**Volume per atom, static permittivity, refractive index and density of crystals of space group P2_1/c**

I calculated the volume per atom, static permittivity, refractive index and density of 9 crystals of space group P2_1/c with r2SCAN in the unnamed code, and the table below lists the results.

| crystal | volume per atom (Å³) | static relative permittivity | long-wavelength refractive index | density (g/cm³) |
|---|---|---|---|---|
| BaSnS2 | 29.7 | 14.83 | 2.506 | 4.5 |
| HfS2 | 20.2 | 19.98 | 3.072 | 6.6 |
| NbSbO4 | 14.0 | 29.51 | 2.285 | 5.5 |
| SiO2 | 12.8 | 4.50 | 1.535 | 2.6 |
| ZnGeN2 | 11.9 | 9.68 | 2.316 | 5.8 |
| ZrO2 | 11.8 | 20.07 | 2.203 | 5.8 |
| HfO2 | 11.5 | 17.67 | 2.131 | 10.1 |
| ZnSiN2 | 10.8 | 9.03 | 2.147 | 4.7 |
| MgSc2GeO6 | 10.0 | 20.47 | 2.055 | 4.7 |

The refractive index ranges from 1.535 for SiO2 to 3.072 for HfS2. I see the refractive index and the volume per atom rising together in most cases: a crystal with a higher refractive index usually has a larger volume per atom. ZnSiN2 does not fit this: its refractive index is higher than that of SiO2 (2.147 against 1.535), yet its volume per atom is smaller (10.8 Å³ against 12.8 Å³). Averaged over the 5 crystals that contain oxygen, the refractive index is 2.042. For the rest it is 2.510.